## Films with (11-20) faces: calculated ionisation energy, band gap and electron affinity

We report the ionisation energy, band gap and electron affinity of 14 films with (11-20) faces. All values were obtained from RPBE calculations performed with GPAW. The crystal structures were relaxed beforehand with PBEsol.

| crystal | crystal structure | film | ionisation energy (eV) | band gap (eV) | electron affinity (eV) |
|---|---|---|---|---|---|
| In2SbAs(11-20) | P3m1 | 8.9 Å | 4.814 | 1.048 | 3.77 |
| TiSiC2(11-20) | P3m1 | 4.9 Å | 4.108 | 0.461 | 3.65 |
| Sn2PbTe2Se(11-20) | P3m1 | 8.8 Å | 4.411 | 0.671 | 3.74 |
| AlN(11-20) | P6_3/mmc | 13.2 Å | 4.443 | 2.096 | 2.35 |
| Cu2AsBr(11-20) | P3m1 | 7.1 Å | 3.893 | 0.263 | 3.63 |
| ScAgS2(11-20) | R3m | 7.4 Å | 5.539 | 1.736 | 3.80 |
| B2SbAs(11-20) | R3m | 3.5 Å | 4.838 | 1.129 | 3.71 |
| AlAs(11-20) | wurtzite | 8.0 Å | 5.317 | 1.755 | 3.56 |
| In2SbN(11-20) | R3m | 3.9 Å | 4.633 | 1.124 | 3.51 |
| Ga2Te3(11-20) | R-3m | 4.1 Å | 4.968 | 1.129 | 3.84 |
| Zn3Te2Se(11-20) | P3m1 | 4.2 Å | 5.327 | 2.784 | 2.54 |
| Zn4TeS3(11-20) | P3m1 | 5.9 Å | 5.593 | 2.362 | 3.23 |
| GaInAsN(11-20) | P3m1 | 3.6 Å | 5.029 | 1.444 | 3.59 |
| Ca2IN(11-20) | R-3m | 5.6 Å | 3.018 | 0.633 | 2.39 |

Of all entries, Zn3Te2Se(11-20) shows the largest band gap, 2.784 eV, whereas the band gap of Cu2AsBr(11-20), 0.263 eV, is the smallest. With some exceptions, the crystals with a higher ionisation energy also show a larger band gap. This tendency is not without exceptions. Although Ga2Te3(11-20) has the higher ionisation energy (4.968 eV against 4.443 eV for AlN(11-20)), its band gap of 1.129 eV is smaller than that of AlN(11-20), 2.096 eV. The ionisation energy of Sn2PbTe2Se(11-20) (4.411 eV) is close to that of AlN(11-20) (4.443 eV), whereas their band gap values, 0.671 eV and 2.096 eV, are distinctly different.